The table lists the band gaps of 7 crystals that contain oxygen, calculated with PBE in VASP. The structures used here were first relaxed with r2SCAN. The mean atomic mass is not a calculated result. It follows from the formula. PBE usually gives band gaps below the measured values.

| crystal | structure | mean atomic mass (u) | band gap (eV) |
|---|---|---|---|
| AuO2 | fluorite | 76.3 | 0.0 |
| Nb2O5 | I4/mmm | 38.0 | 1.1 |
| SiSn3O8 | P2 | 42.7 | 1.8 |
| Zn4SiSnO8 | I-4 | 38.3 | 1.8 |
| Zr3SnPb2O9 | P-3m1 | 63.4 | 2.2 |
| LuTaO4 | P-4m2 | 70.0 | 2.5 |
| BaSr2Zr3O9 | P-3m1 | 48.7 | 3.3 |

The mean atomic mass and the band gap show no consistent connection here. The largest band gap belongs to BaSr2Zr3O9, at 3.3 eV. The smallest band gap belongs to AuO2, at 0.0 eV.